The table below lists the maximum gap near the Fermi level and defect formation energy of 9 oxygen vacancies, all calculated with PBE in VASP.

| crystal | crystal structure | defect | max. gap near the Fermi level (eV) | defect formation energy (eV) |
|---|---|---|---|---|
| Mg3ZnO4 | R-3m | O vacancy (next to 6 Mg), cell of 31 atoms | 1.157 | 6.64 |
| Al2GaInO6 | P-3m1 | O vacancy (next to 3 Al), cell of 29 atoms | 1.333 | 6.12 |
| Lu2TaNbSi4O16 | P-4m2 | O vacancy (site 2 of 4), cell of 23 atoms | 1.154 | 5.22 |
| Si2GeO6 | C2 | O vacancy (site 3 of 3), cell of 53 atoms | 4.218 | 5.11 |
| MgZn7O8 | Pm | O vacancy (site 2 of 8), cell of 31 atoms | 1.586 | 4.17 |
| NbVO5 | Cc | O vacancy (site 4 of 5), cell of 27 atoms | 1.486 | 4.13 |
| Ga3InO6 | Cm | O vacancy (site 3 of 6), cell of 29 atoms | 1.591 | 4.02 |
| MgZn5O6 | P31m | O vacancy (site 2 of 3), cell of 35 atoms | 1.801 | 3.74 |
| SiGe3O8 | C2 | O vacancy (site 4 of 4), cell of 23 atoms | 3.646 | 2.96 |

Crystals with a higher defect formation energy tend to have a smaller maximum gap near the Fermi level, though there are exceptions. Exceptions exist. Take the O vacancy in Si2GeO6: its defect formation energy, 5.11 eV, is higher than that of the O vacancy in Ga3InO6, 4.02 eV. Yet its maximum gap near the Fermi level, 4.218 eV, is larger than that of the O vacancy in Ga3InO6, 1.591 eV. Of all entries, the O vacancy in Mg3ZnO4 has the highest defect formation energy at 6.64 eV, and the O vacancy in SiGe3O8 has the lowest defect formation energy at 2.96 eV. Defects are treated as neutral, with energies taken relative to the pure elements as the source and sink of atoms.